Below are the outward shift of the neighbours and maximum shift of a host atom of 16 tin vacancies in crystals that contain tin, all calculated with GFN1-xTB using tblite 0.8.0.

| crystal | crystal structure | defect | mean outward shift of neighbours (Å) | max. shift of a host atom (Å) |
|---|---|---|---|---|
| GeSn | P3m1 | Sn vacancy (site 1 of 3), cell of 23 atoms | −0.184 | 0.38 |
| Ge4SnC3 | P3m1 | Sn vacancy, cell of 31 atoms | −0.062 | 0.33 |
| Si4Ge3Sn | P3m1 | Sn vacancy, cell of 31 atoms | −0.311 | 0.48 |
| Si3Ge5Sn2 | I-4m2 | Sn vacancy, cell of 29 atoms | −0.284 | 0.30 |
| SiGe7Sn2 | Cm | Sn vacancy (next to 4 Ge), cell of 29 atoms | −0.140 | 0.30 |
| Si5Sn | P2/m | Sn vacancy, cell of 23 atoms | −0.634 | 1.25 |
| Si2Sn3 | Cm | Sn vacancy (site 3 of 6), cell of 29 atoms | −0.652 | 1.87 |
| SiSn9 | R3m | Sn vacancy (site 7 of 9), cell of 29 atoms | −0.840 | 0.89 |
| SiGe6Sn5 | P31m | Sn vacancy (site 1 of 2), cell of 35 atoms | −0.400 | 0.48 |
| Ge7Sn | P3m1 | Sn vacancy, cell of 31 atoms | −0.309 | 0.42 |
| Si2GeSn | P-4m2 | Sn vacancy, cell of 31 atoms | −0.477 | 0.66 |
| Ge2Sn3 | R-3m | Sn vacancy (next to 4 Sn), cell of 29 atoms | −0.863 | 0.89 |
| Si3Ge2Sn | P3m1 | Sn vacancy, cell of 23 atoms | −0.277 | 0.46 |
| SiGeSn2 | P3m1 | Sn vacancy (next to 1 Ge and 3 Sn), cell of 31 atoms | −0.717 | 0.77 |
| Si3Ge3Sn2 | Pm | Sn vacancy (site 1 of 2), cell of 31 atoms | −0.627 | 0.95 |
| Si7Sn2C | Cm | Sn vacancy (site 2 of 2), cell of 29 atoms | −0.650 | 1.37 |

- The outward shift of the neighbours is largest for the Sn vacancy in Ge4SnC3 (−0.062 Å) and smallest for the Sn vacancy in Ge2Sn3 (−0.863 Å).
- Crystals with a larger maximum shift of a host atom mostly have a smaller outward shift of the neighbours.
- The Sn vacancy in Si7Sn2C does not follow this: its maximum shift of a host atom is larger than that of the Sn vacancy in Ge2Sn3 (1.37 Å against 0.89 Å), yet its outward shift of the neighbours is larger (−0.650 Å against −0.863 Å).